# Maximum gap near the Fermi level, outward shift of the neighbours and maximum shift of a host atom for a set of point defects in crystals that contain tellurium

The table lists 13 point defects in crystals that contain tellurium together with their maximum gap near the Fermi level, outward shift of the neighbours and maximum shift of a host atom, calculated with PBE+D3(BJ) in GPAW.

| crystal | crystal structure | defect | max. gap near the Fermi level (eV) | mean outward shift of neighbours (Å) | max. shift of a host atom (Å) |
|---|---|---|---|---|---|
| Mo2TeSeS2 | P3m1 | Te-on-Mo antisite (next to 6 S), cell of 24 atoms | 0.3 | 0.13 | 0.138 |
| WMoTeS3 | P3m1 | Te-on-S antisite (site 1 of 3), cell of 24 atoms | 0.4 | 0.07 | 0.073 |
| Al4TeSe2S | P3m1 | Se-on-S antisite, cell of 32 atoms | 0.6 | 0.06 | 0.063 |
| Ga4TeSe2S | P3m1 | Te-on-Se antisite (site 1 of 2), cell of 32 atoms | 0.5 | 0.05 | 0.056 |
| W2TeS3 | Imm2 | S-on-W antisite (site 3 of 3), cell of 24 atoms | 0.3 | 0.03 | 0.097 |
| W3MoTe2Se6 | Pm | Se-on-Te antisite (next to 3 W), cell of 24 atoms | 0.8 | -0.04 | 0.039 |
| WMoTeSe3 | P3m1 | Se vacancy (site 3 of 3), cell of 23 atoms | 0.4 | -0.07 | 0.089 |
| Ga8Te2Se5S | Pm | Se vacancy (site 2 of 5), cell of 31 atoms | 0.2 | -0.11 | 0.450 |
| W4TeSe7 | P3m1 | Se vacancy (site 7 of 7), cell of 35 atoms | 0.6 | -0.12 | 0.134 |
| GaIn3TeSe3 | P3m1 | Se vacancy (site 3 of 3), cell of 31 atoms | 0.3 | -0.29 | 0.296 |
| Ga8Te3Se3S2 | P3m1 | Se vacancy (site 2 of 3), cell of 47 atoms | 0.2 | -0.33 | 0.326 |
| Ga2TeSe | Cm | Te vacancy (site 2 of 3), cell of 35 atoms | 0.6 | -0.34 | 0.585 |
| HfGeTe4 | Cmc2_1 | Te vacancy (site 2 of 4), cell of 35 atoms | 0.4 | -0.57 | 1.997 |

Crystals with a larger maximum shift of a host atom tend to have a smaller outward shift of the neighbours. The tendency does not hold for the Te-on-Mo antisite in Mo2TeSeS2 and the Se-on-Te antisite in W3MoTe2Se6. With a maximum shift of a host atom of 0.138 Å, the Te-on-Mo antisite in Mo2TeSeS2 exceeds the Se-on-Te antisite in W3MoTe2Se6 (0.039 Å), but the outward shift of the neighbours of the Te-on-Mo antisite in Mo2TeSeS2, 0.13 Å, is larger than that of the Se-on-Te antisite in W3MoTe2Se6, -0.04 Å. Of the crystals listed, 7 contain sulfur. Their mean outward shift of the neighbours is -0.01 Å, while that of the others is -0.24 Å.